For 16 point defects in crystals that contain calcium, the table gives the density of states near the Fermi level and substitution energy calculated with r2SCAN in VASP 6.6.1.

| crystal | crystal structure | defect | DOS within 0.4 eV of the Fermi level (states/eV per atom) | substitution energy (eV) |
|---|---|---|---|---|
| CaZn2Sb2 | P-3m1 | Al-doped, cell of 30 atoms | 0.12 | 0.61 |
| CaCuO2 | P4/mmm | Ga-doped, cell of 32 atoms | 0.15 | -1.70 |
| Ca2CuO3 | Immm | In-doped, cell of 30 atoms | 0.16 | 0.55 |
| CaSi2 | R-3m | As-doped, cell of 24 atoms | 0.22 | 0.16 |
| Ca2Cu6P5 | I4/mmm | Cd-doped, cell of 26 atoms | 0.23 | 3.52 |
| CaPtSi3 | I4mm | Ba-doped, cell of 25 atoms | 0.28 | 0.38 |
| CaCu2O3 | Pmmn | Bi-doped, cell of 48 atoms | 0.30 | 4.52 |
| CaN2 | I4/mmm | P-doped, cell of 24 atoms | 0.44 | 0.90 |
| CaAl2 | cubic Laves | Pb-doped, cell of 24 atoms | 0.44 | 0.22 |
| CaHgGeSb2 | P-6m2 | Na-doped, cell of 30 atoms | 0.46 | 1.08 |
| CaLiSn | P-6m2 | Ni-doped, cell of 36 atoms | 0.48 | 1.30 |
| CaPd2Ge2 | I4/mmm | Hf-doped, cell of 25 atoms | 0.49 | 1.59 |
| CaPt2 | cubic Laves | Zn-doped, cell of 24 atoms | 0.52 | 0.38 |
| CaHg | CsCl type | Ag-doped, cell of 32 atoms | 0.56 | 0.67 |
| CaRuO3 | P6_322 | Y-doped, cell of 30 atoms | 0.57 | -2.10 |
| SrCaRu2O6 | Amm2 | H-doped, cell of 30 atoms | 0.65 | 3.04 |

In these data, density of states near the Fermi level and substitution energy do not appear to be related in any clear way.